Crystals that contain platinum: calculated mean nearest-neighbour distance and density

For 12 crystals that contain platinum, we calculated the mean nearest-neighbour distance and density with PBE, using VASP, and the results are collected in the table below. The mean atomic mass listed here is fixed by the formula and is therefore not an outcome of the calculations.

| crystal | structure | mean nearest-neighbour distance (Å) | mean atomic mass (u) | density (g/cm³) |
|---|---|---|---|---|
| PrPtSn | P-62m | 2.938 | 152 | 10.816 |
| Zn2NiPt | Pmmm | 2.597 | 96 | 11.883 |
| LiCuPt2O6 | R32 | 1.896 | 56 | 8.722 |
| PdPtRu2Si4 | Pm | 2.429 | 77 | 8.955 |
| Pt6SiGeSn | P-6 | 2.532 | 154 | 15.783 |
| PdPt3Si2Ge2 | Cc | 2.477 | 112 | 11.540 |
| CoPt | R-3m | 2.659 | 127 | 15.501 |
| PdPt2S3 | Cmc2_1 | 2.321 | 99 | 8.950 |
| Sr2Pt3O8 | R-3m | 2.111 | 68 | 7.700 |
| Ti2Ni2PtSi | P2_1/m | 2.439 | 73 | 8.588 |
| PtSi | Pnma | 2.437 | 112 | 12.057 |
| NiPt3Si3Ge | Pm | 2.421 | 100 | 11.105 |

There is a broad tendency for the mean nearest-neighbour distance to be larger in crystals whose mean atomic mass is higher. The trend does not hold for PtSi and Zn2NiPt. Although the mean atomic mass of PtSi, 112 u, is higher than that of Zn2NiPt, 96 u, its mean nearest-neighbour distance is smaller, at 2.437 Å against 2.597 Å.